Computed minimum direct gaps: crystals of space group P1 that contain oxygen

The minimum direct gaps of 6 crystals of space group P1 that contain oxygen in this table come from LDA+U calculations in SIESTA. Atomic positions and cells were first relaxed with PBE. The mean atomic mass is not a calculated result. It follows from the formula.

| crystal | mean atomic mass (u) | minimum direct gap (eV) |
|---|---|---|
| HfSi2PbN4O2 | 52.99 | 1.4 |
| HfTiSi2N4O2 | 37.06 | 2.5 |
| ZrHfSi2N4O2 | 41.39 | 2.7 |
| ZrTi3O8 | 30.23 | 2.9 |
| HfSi2GeN4O2 | 39.53 | 3.7 |
| ZrHf3O8 | 62.89 | 3.7 |

No clear trend links the minimum direct gap to the mean atomic mass in these crystals.